## Crystals of space group Amm2: net spin moment per atom and formation energy

Here we collect 10 crystals of space group Amm2. For each one the table gives the net spin moment per atom and formation energy, calculated with PBEsol using GPAW.

<table>
<tr><th>crystal</th><th>net moment per atom (μB)</th><th>formation energy (eV/atom)</th></tr>
<tr><td>In2Co3Ni</td><td>0.662</td><td>0.13</td></tr>
<tr><td>Fe5Co3NiPt</td><td>1.802</td><td>-0.01</td></tr>
<tr><td>Mn3Ni3Sn2</td><td>0.861</td><td>-0.02</td></tr>
<tr><td>Fe6CoPt</td><td>2.259</td><td>-0.02</td></tr>
<tr><td>Fe6Co2NiPt3</td><td>1.722</td><td>-0.08</td></tr>
<tr><td>TiAl3CoW</td><td>0.065</td><td>-0.22</td></tr>
<tr><td>FeNiB2</td><td>0.233</td><td>-0.38</td></tr>
<tr><td>VNi2Pd3Si3</td><td>0.132</td><td>-0.50</td></tr>
<tr><td>Zr2VRu3Si3</td><td>0.133</td><td>-0.81</td></tr>
<tr><td>Ba2Sr2RhIrO8</td><td>0.090</td><td>-1.99</td></tr>
</table>

On the whole, a higher formation energy goes with a larger net spin moment per atom in this table. Expect some exceptions. Compare TiAl3CoW with Zr2VRu3Si3: TiAl3CoW has a higher formation energy (-0.22 eV/atom versus -0.81 eV/atom), and still its net spin moment per atom of 0.065 μB is smaller than the 0.133 μB of Zr2VRu3Si3.

In2Co3Ni is also an exception when compared with Fe6CoPt. Its formation energy is higher, 0.13 eV/atom compared with -0.02 eV/atom, while its net spin moment per atom is smaller, 0.662 μB compared with 2.259 μB. Among these crystals, Fe6CoPt has the largest net spin moment per atom (2.259 μB) and TiAl3CoW the smallest (0.065 μB).